### Computed values for single layers: electron affinity, band gap and ionisation energy

This table gives 8 single layers and their electron affinity, band gap and ionisation energy. All values come from LDA calculations run in GPAW. The geometries come from an earlier relaxation with r2SCAN+D3(BJ).

| crystal | electron affinity (eV) | band gap (eV) | ionisation energy (eV) |
|---|---|---|---|
| PbF4 | 7.97 | 2.825 | 10.8 |
| PtO2 | 5.83 | 1.612 | 7.4 |
| Bi2TeSe2 | 5.11 | 1.003 | 6.1 |
| ZrSe3 | 4.99 | 0.445 | 5.4 |
| ZrPbBr6 | 4.51 | 2.648 | 7.2 |
| SiP | 4.23 | 1.734 | 6.0 |
| InBr3 | 4.21 | 2.894 | 7.1 |
| As | 4.13 | 0.756 | 4.9 |

The electron affinity of PbF4 is 7.97 eV. This is the largest value in the table. The electron affinity of As is the smallest, at 4.13 eV. Most crystals with a higher ionisation energy also show a larger electron affinity. Compare InBr3 and ZrSe3. The ionisation energy is 7.1 eV for InBr3 and 5.4 eV for ZrSe3. The electron affinity is 4.21 eV for InBr3 and 4.99 eV for ZrSe3. So InBr3 has the higher ionisation energy but the smaller electron affinity.